### Work function and mean nearest-neighbour distance of films with (001) faces: calculated values

For 12 films with (001) faces, the work function and mean nearest-neighbour distance were calculated with PBEsol, using GPAW 26.7.0, and are listed below.

| crystal | crystal structure | film | work function (eV) | mean nearest-neighbour distance (Å) |
|---|---|---|---|---|
| WC(001) | Cmcm | 7.4 Å | 4.6 | 2.0409 |
| Hf2Ag(001) | I4/mmm | 5.9 Å | 3.9 | 2.9197 |
| Sn(001) | I4_1/amd | 8.7 Å | 4.0 | 2.9585 |
| In(001) | Cmce | 7.6 Å | 4.0 | 3.0474 |
| NiRuSi2(001) | P2_1 | 4.6 Å | 4.5 | 2.3572 |
| RhGe(001) | P2_13 | 7.3 Å | 4.6 | 2.4783 |
| MnSi(001) | P2_13 | 9.0 Å | 4.4 | 2.3182 |
| Ga(001) | Cmce | 11.2 Å | 4.1 | 2.5024 |
| TiSi2(001) | Fddd | 8.5 Å | 3.8 | 2.5098 |
| ScS(001) | rock salt | 7.7 Å | 2.9 | 2.4907 |
| MgAl2Cu(001) | – | 7 Å, Al at the surface | 3.9 | 2.4829 |
| Ti2FeS4(001) | C2/m | 10.1 Å | 5.0 | 2.2686 |

The work function is largest for Ti2FeS4(001), at 5.0 eV, and smallest for ScS(001), at 2.9 eV. Crystals with a larger mean nearest-neighbour distance tend to have a smaller work function. Compared with ScS(001), In(001) has a larger mean nearest-neighbour distance (3.0474 Å against 2.4907 Å) but a work function that is larger (4.0 eV against 2.9 eV). This pair runs against the tendency. For TiSi2(001) and ScS(001), the mean nearest-neighbour distance nearly coincides (2.5098 Å, 2.4907 Å), while the work function separates them (3.8 eV, 2.9 eV).